We calculate the lattice parameter a and transverse speed of sound of 14 crystals of space group P6_3/mmc that contain carbon with PBEsol, using the unnamed plane-wave code, and collect the values in the table below.

| crystal | a (Å) | transverse speed of sound (km/s) |
|---|---|---|
| Hf3AlC2 | 3.2611 | 3.42 |
| Ti2RuC | 2.9569 | 3.31 |
| Zr2GaC | 3.2991 | 3.75 |
| Zr2AlC | 3.2894 | 4.23 |
| Hf2RuC | 3.1740 | 2.68 |
| Zr2InC | 3.3300 | 3.53 |
| Ti3GaC2 | 3.0559 | 5.02 |
| Ti3AlC2 | 3.0505 | 5.59 |
| Ti3Al3C5 | 3.2014 | 6.16 |
| Ti2Al3C4 | 3.2335 | 6.19 |
| Ta2Al3C4 | 3.2731 | 4.35 |
| Hf2GaC | 3.2542 | 3.07 |
| Zr2RuC | 3.2103 | 3.18 |
| Nb2PbC | 3.2670 | 2.77 |

Comparing the lattice parameter a with the transverse speed of sound, we see no consistent pattern in this table.